**Density and mean nearest-neighbour distance of crystals of space group Amm2**

For 11 crystals of space group Amm2, we calculated the density and mean nearest-neighbour distance with PET-OMat-S in UPET, and the results are collected in the table below. From the formula alone, the mean atomic mass is fixed, so it is not a computed result.

| crystal | density (g/cm³) | mean atomic mass (u) | mean nearest-neighbour distance (Å) |
|---|---|---|---|
| LiMg14Zr | 2.024 | 27 | 3.1065 |
| TaNb2WMo | 12.446 | 129 | 2.7781 |
| WMoSi3Ge | 8.613 | 73 | 2.6243 |
| Ni2CuAu3Sn2 | 12.175 | 126 | 2.6219 |
| Ga3InSb3As | 5.301 | 96 | 2.6171 |
| In4AsP3 | 4.781 | 78 | 2.5920 |
| Cr3Fe3Ge2 | 7.924 | 59 | 2.4903 |
| MgZn2CdS4 | 3.678 | 49 | 2.4066 |
| Al3InP4 | 2.997 | 40 | 2.4021 |
| KScPb2O6 | 6.178 | 59 | 2.1782 |
| Li2TaNbO6 | 4.426 | 38 | 1.9150 |

Of all entries, TaNb2WMo has the highest density (12.446 g/cm³) and LiMg14Zr the lowest (2.024 g/cm³). Crystals with a higher mean atomic mass tend to have a higher density as well.

One departure from this trend involves In4AsP3 and Cr3Fe3Ge2: although the mean atomic mass of In4AsP3 is higher (78 u versus 59 u), its density, 4.781 g/cm³, is lower than that of Cr3Fe3Ge2, 7.924 g/cm³. A larger volume per atom (27.2 Å³ against 12.3 Å³) makes In4AsP3 the less dense of the two, although its atoms are heavier than those of Cr3Fe3Ge2. This follows from density being the mean atomic mass over the volume per atom.